**Table of density, mean nearest-neighbour distance, elastic constant C13 and shear modulus for crystals of three elements**

This memo reports density, mean nearest-neighbour distance, elastic constant C13 and shear modulus for 8 crystals of three elements. All values come from PET-OMAD-S calculations in UPET 0.3.1.

| crystal | density (g/cm³) | mean nearest-neighbour distance (Å) | C13 (GPa) | shear modulus (GPa) |
|---|---|---|---|---|
| TaNbC2 (P4/nmm) | 11.3 | 2.202 | 132.2 | 147.43 |
| GeSnS4 (I-4) | 3.5 | 2.258 | 18.4 | 9.97 |
| K4PBr (R-3m) | 1.9 | 3.194 | 5.5 | 6.83 |
| LuMg6Hf (P-6m2) | 4.7 | 3.126 | 18.0 | 28.22 |
| Cd3TeS2 (I-4m2) | 5.3 | 2.584 | 46.3 | 14.51 |
| Li4AgCl5 (R-3m) | 3.0 | 2.559 | 24.3 | 17.56 |
| In3Au2Sb (R3m) | 9.9 | 2.837 | 64.6 | 7.06 |
| CuAu5Sn6 (P-3m1) | 11.2 | 2.749 | 62.5 | 25.78 |

TaNbC2 has the highest elastic constant C13 in the table, at 132.2 GPa, and K4PBr the lowest, at 5.5 GPa. The elastic constant C13 and the density mostly increase together across the table. Compare Li4AgCl5 and LuMg6Hf. The elastic constant C13 of Li4AgCl5 is higher, 24.3 GPa against 18.0 GPa, yet its density of 3.0 g/cm³ is lower than the 4.7 g/cm³ of LuMg6Hf.